The table lists densities of states near the Fermi level for 9 crystals of two elements, calculated with MS2 in VASP 6.6.1. The geometries are those relaxed beforehand with PBE. The formula alone fixes the mean atomic mass, so no calculation enters that column.

| crystal | mean atomic mass (u) | DOS within 0.2 eV of the Fermi level (states/eV per atom) |
|---|---|---|
| Ti3Nb (I4/mmm) | 59.1 | 1.570 |
| HfPd5 (F-43m) | 118.4 | 0.642 |
| YAl2 (cubic Laves) | 47.6 | 0.530 |
| W4Mo (C2/m) | 166.3 | 0.468 |
| NaIn (C2/m) | 68.9 | 0.444 |
| RuO2 (rutile) | 44.4 | 0.415 |
| AlNi (R-3m) | 42.8 | 0.394 |
| CuAu (CsCl type) | 130.3 | 0.320 |
| PtGe (Pnma) | 133.9 | 0.262 |

The highest density of states near the Fermi level belongs to Ti3Nb (1.570 states/eV per atom), the lowest to PtGe (0.262 states/eV per atom). The density of states near the Fermi level and the mean atomic mass show no clear relation here.